Here are 13 crystals that contain cadmium, with their density and Debye temperature as calculated with PET-MAD-S 1.6+D3(BJ) using UPET 0.3.1.

\begin{tabular}{lrr}
\hline
crystal & density (g/cm³) & elastic Debye temperature (K) \\
\hline
Cd2Hg2Te3Se (Cm) & 6.8 & 130 \\
CdAg2SnTe4 (I-42m) & 6.0 & 135 \\
MgCdHgTe3 (C222) & 5.8 & 143 \\
Mg2Cd3HgTe6 (C2) & 5.5 & 149 \\
Cd4Hg2TeS5 (P3m1) & 5.9 & 170 \\
Cd4TeSe3 (P-43m) & 5.7 & 171 \\
CdTe (P6\_222) & 6.5 & 172 \\
Cd2SeS (P-4m2) & 5.2 & 186 \\
Mg2ZnCdTe4 (P-4m2) & 4.8 & 188 \\
Zn2Cd4Te3S3 (C2) & 5.4 & 201 \\
MgCdHgS3 (P3m1) & 4.9 & 202 \\
Mg7CdTe2Se2S4 (Pm) & 3.3 & 261 \\
Be2Cd2SeS3 (Pmm2) & 4.4 & 314 \\
\hline
\end{tabular}

By and large, the higher the density, the lower the Debye temperature. CdTe and MgCdHgTe3 go against this tendency. CdTe has the higher density (6.5 g/cm³ against 5.8 g/cm³), yet its Debye temperature is higher than that of MgCdHgTe3: 172 K compared with 143 K.

The 6 crystals that contain sulfur have a mean density of 4.9 g/cm³, the others one of 5.9 g/cm³. Cd2Hg2Te3Se tops the list for density with 6.8 g/cm³, while Mg7CdTe2Se2S4 comes last with 3.3 g/cm³.